This table brings together 9 crystals of three elements and their band gaps. The numbers come from B3LYP calculations run in the unnamed plane-wave code. For the geometry, we relied on structures that had already been relaxed with PBEsol. We did not calculate the mean atomic mass. It is simply worked out from the chemical formula.

```
crystal	structure	mean atomic mass (u)	band gap (eV)
Si3GeO8	Cmmm	24	6.250
Si3SnO8	Cmmm	28	5.699
SrTiO3	I4/mcm	37	3.763
HfGe2N4	Cc	54	3.042
BiVO4	P4/nbm	54	2.622
ScAlN2	C2/m	25	2.373
NbInS4	I-4	56	2.139
GaInN2	R-3m	53	1.921
NaAgSe	P4/nmm	70	1.362
```

No crystal here goes above the band gap of Si3GeO8, which is 6.250 eV, or below that of NaAgSe, which is 1.362 eV. If you sort the crystals by mean atomic mass, the band gap generally falls as you go, if not at every single step.

Not all crystals follow this pattern. The mean atomic mass is higher for SrTiO3 (37 u) than for ScAlN2 (25 u), whereas the band gap of SrTiO3 (3.763 eV) is larger than that of ScAlN2 (2.373 eV). On average, the band gap is 4.583 eV for the 4 crystals that contain oxygen and 2.167 eV for the rest.